## Crystals of space group P4_132: volume per atom and density

The volume per atom and density below were calculated for 10 crystals of space group P4_132 with PBEsol, using VASP.

| crystal | volume per atom (Å³) | density (g/cm³) |
|---|---|---|
| CaSi2 | 21.049 | 2.531 |
| SrSi2 | 22.843 | 3.484 |
| BaSi2 | 24.667 | 4.342 |
| Ca3Ru2 | 21.296 | 5.027 |
| V3Al2N | 11.778 | 5.188 |
| Mg3Ru2 | 16.301 | 5.604 |
| V3Ga2N | 11.591 | 7.313 |
| Fe | 10.775 | 8.606 |
| Mn | 10.492 | 8.695 |
| Co | 10.562 | 9.265 |

Volume per atom ranges from 10.492 Å³ for Mn to 24.667 Å³ for BaSi2. By and large, the crystals with the higher density are those with the smaller volume per atom. BaSi2 and CaSi2 break the pattern. The density of BaSi2 is higher (4.342 g/cm³ against 2.531 g/cm³), but its volume per atom is larger (24.667 Å³ against 21.049 Å³). BaSi2 is denser than CaSi2 despite its larger volume per atom, because its atoms are heavier on average: 64.5 u against 32.1 u. Density is the mean atomic mass divided by the volume per atom, so the heavier atoms outweigh the extra room. In the series CaSi2 21.049 Å³, SrSi2 22.843 Å³, BaSi2 24.667 Å³, one element moves down its group and the volume per atom rises at each step. Averaged over the 3 crystals that contain silicon, the volume per atom is 22.853 Å³. Over the remaining crystals it is 13.256 Å³.